Calculations with PBE in VASP gave the densities of states near the Fermi level of 10 crystals that contain nickel. These values are collected in the table. Relaxation of the structures was done first, with PBEsol. The mean atomic mass comes from the formula alone. No calculation is needed for it.

\begin{tabular}{lrrr}
\hline
crystal & structure & DOS within 0.2 eV of the Fermi level (states/eV per atom) & mean atomic mass (u) \\
\hline
NiAg & I4\_1/amd & 1.177 & 83.28 \\
MnNi2Sb & Heusler & 0.540 & 73.52 \\
SrNi2Ge2 & I4/mmm & 0.634 & 70.05 \\
TiGaNiRu & P4mm & 0.389 & 69.34 \\
Ni3Ru & Pmmn & 1.803 & 69.29 \\
NiPdSiGe & P2\_1/m & 0.366 & 66.46 \\
NiCu5 & C2/m & 0.435 & 62.74 \\
Mn4Zn5Ni & Cmmm & 0.577 & 60.53 \\
Fe3Co2Ni3 & P-4m2 & 0.740 & 57.69 \\
Fe2Ni2N & Cmmm & 1.031 & 48.62 \\
\hline
\end{tabular}

The density of states near the Fermi level and the mean atomic mass are not clearly related here. For Ni3Ru, the density of states near the Fermi level is 1.803 states/eV per atom. No other crystal here reaches that. At the other end stands NiPdSiGe, with 0.366 states/eV per atom.